**Density, mean nearest-neighbour distance, density of states near the Fermi level and formation energy for a set of crystals of the CsCl type that contain tin**

Below, 6 crystals of the CsCl type that contain tin are compared by their density, mean nearest-neighbour distance, density of states near the Fermi level and formation energy. Every entry is a calculated result, obtained with r2SCAN in the unnamed code.

```
crystal	density (g/cm³)	mean nearest-neighbour distance (Å)	DOS within 0.2 eV of the Fermi level (states/eV per atom)	formation energy (eV/atom)
SnPb	9.248	3.36	0.602	0.163
ThSn	9.974	3.36	1.621	-0.428
InSn	7.187	3.27	0.524	0.143
SnSe	6.651	3.18	0.463	-0.108
AuSn	12.039	3.05	0.412	0.083
SiSn	5.809	3.01	0.497	0.667
```

A larger mean nearest-neighbour distance usually goes together with a higher density of states near the Fermi level in this table. SnSe and SiSn run against this tendency. SnSe has the larger mean nearest-neighbour distance (3.18 Å against 3.01 Å), yet its density of states near the Fermi level is lower (0.463 states/eV per atom against 0.497 states/eV per atom).